The minimum direct gap and effective hole mass in the following table were computed in CP2K 2026.2 with PBEsol, for 14 crystals of space group Cm. Before these calculations, the structures had been relaxed with r2SCAN.

```
crystal      minimum direct gap (eV)  hole mass (mₑ)
Si7GeC8                         2.22            0.74
AlIn3B2N6                       0.73            0.36
Si7SnC8                         1.63            0.70
Al2In3As3P2                     0.75            0.14
ZrHfTi2O8                       2.96            1.71
MgCd6Te6Se                      0.62            0.15
ZrHfGe2O8                       3.82            2.31
ZrSi2GeO8                       4.13            2.69
Ta2Nb4O15                       2.83            1.95
AlGa2In2P5                      1.22            0.20
ZrHfSi2O8                       4.45            3.23
CdCu2SiSeS3                     0.74            0.40
TaVMoO8                         1.49            2.28
ZnCd6Te6Se                      0.47            0.12
```

As a rule, a larger minimum direct gap goes with a larger effective hole mass in this table, with some exceptions. Compare Si7GeC8 and TaVMoO8: the minimum direct gap is larger for Si7GeC8 (2.22 eV, against 1.49 eV), but the effective hole mass is smaller (0.74 mₑ, against 2.28 mₑ). Of all the crystals here, ZrHfSi2O8 has the largest minimum direct gap (4.45 eV), while ZnCd6Te6Se has the smallest (0.47 eV).

These results don't settle whether the crystals can be made. Some of them exist only on paper.